**How point defects in crystals that contain indium compare: distance to the site's neighbours and change in volume per atom**

Here are 16 point defects in crystals that contain indium with their distance to the site's neighbours and change in volume per atom. None of these numbers were measured. They come from PBEsol calculations run in VASP 6.6.1.

| crystal | crystal structure | defect | mean distance to neighbours (Å) | change in volume (%) |
|---|---|---|---|---|
| In3AsPN | P3m1 | S-doped, cell of 24 atoms | 2.595 | 0.37 |
| InAs | wurtzite | C-doped, −2% biaxial strain in the (0001) plane, cell of 36 atoms | 2.207 | -1.68 |
| YSc2InN4 | P4mm | 25% Zr, −0.75% biaxial strain in the (001) plane | 2.259 | 0.42 |
| Sc5InN6 | P2/m | Sn-doped, cell of 24 atoms | 2.237 | 0.52 |
| Al3InAs4 | P-43m | Sn-doped, cell of 32 atoms | 2.644 | 1.73 |
| ScIn3N4 | Pm | 25% C | 2.196 | 2.07 |
| InAgO2 | R-3m | Cl-doped, cell of 28 atoms | 2.535 | 4.43 |
| InAu3PdSn3 | Pm | 16.7% Sb | 2.936 | -0.02 |
| In2SeS | Pmn2_1 | 25% N | 2.114 | -4.25 |
| GaIn3N4 | P-43m | Zn-doped, cell of 32 atoms | 2.044 | 0.37 |
| InAlSb2 | R3m | Ge-doped, +0.75% biaxial strain in the (0001) plane, cell of 28 atoms | 2.762 | 0.15 |
| Sc2InN3 | Immm | C-doped, +2.4% biaxial strain in the (001) plane, cell of 30 atoms | 2.296 | -0.08 |
| KIn9Co2 | P6/mmm | Ni-doped, cell of 24 atoms | 2.731 | 0.42 |
| GaInO3 | P6_3/mmc | 16.7% F | 2.359 | 6.41 |
| InCuSe2 | I-42d | Ca-doped, cell of 32 atoms | 2.772 | 0.90 |
| YScIn2N4 | R3m | 25% O | 2.538 | 7.17 |

Knowing the distance to the site's neighbours of a crystal in this table tells you little about its change in volume per atom. The change in volume per atom ranges from -4.25 % for In2SeS with 25% N up to 7.17 % for YScIn2N4 with 25% O.